Calculations with UPET 0.3.1 at the PET-OMAD-S level furnish the mean nearest-neighbour distance, minimum optical phonon frequency and maximum zone-centre phonon frequency without LO shift of the 16 crystals that contain lanthanum collected in the following table. The mean atomic mass depends only on the formula and is therefore not a calculated quantity.

```
crystal            structure  mean nearest-neighbour distance (Å)  min. optical phonon at Γ (cm⁻¹)  max. phonon at Γ, no LO shift (cm⁻¹)  mean atomic mass (u)
CaLa2Zr                P-3m1                                3.362                            -53.3                                 131.7                102.28
CsLaAsCl                 R3m                                3.109                             48.3                                 169.4                 95.55
NaLiLa2Se4            P4/mmm                                2.932                           -134.5                                 170.2                 77.95
KLaSn2Se6             P4/mmm                                2.867                            -39.3                                 182.3                 88.93
La2Pd3Pt3              P-4m2                                2.926                             28.8                                 201.4                147.79
La2ZnSi                 Amm2                                2.859                             90.6                                 234.2                 92.82
La2S3                  P-3m1                                2.855                             60.7                                 234.2                 74.80
La2SiGe                 Amm2                                2.847                             90.3                                 236.9                 94.63
LaIn3Si2              P6/mmm                                2.941                            -36.8                                 266.0                 89.92
LaNi2Si2              I4/mmm                                2.474                            118.1                                 333.9                 62.49
La2AlPtGe2              Imm2                                2.706                             33.2                                 344.4                107.52
LaClO                 P4/nmm                                2.631                             56.6                                 386.7                 63.45
Ca2LaPC                 P4mm                                2.476                             76.1                                 483.3                 52.41
LaScGaN3                I4mm                                2.111                           -177.1                                 609.0                 49.27
LaAlO3      cubic perovskite                                2.054                            111.4                                 650.3                 42.78
LaB6                   Pm-3m                                1.862                           -352.4                                1234.2                 29.11
```

The extremes of mean nearest-neighbour distance are found in CaLa2Zr (3.362 Å) and LaB6 (1.862 Å). Taken as a whole, the table shows the mean nearest-neighbour distance decreasing as the maximum zone-centre phonon frequency without LO shift increases, albeit not in every case. Compare LaIn3Si2 with KLaSn2Se6: the maximum zone-centre phonon frequency without LO shift is higher for LaIn3Si2 (266.0 cm⁻¹, against 182.3 cm⁻¹), whereas the mean nearest-neighbour distance is larger (2.941 Å, against 2.867 Å).

A negative figure among the phonon frequencies tabulated here should be understood as an imaginary frequency, from which it follows that the structure is not stable in this form. These results do not show that all of the crystals can be made. Some of them have so far been described only on paper.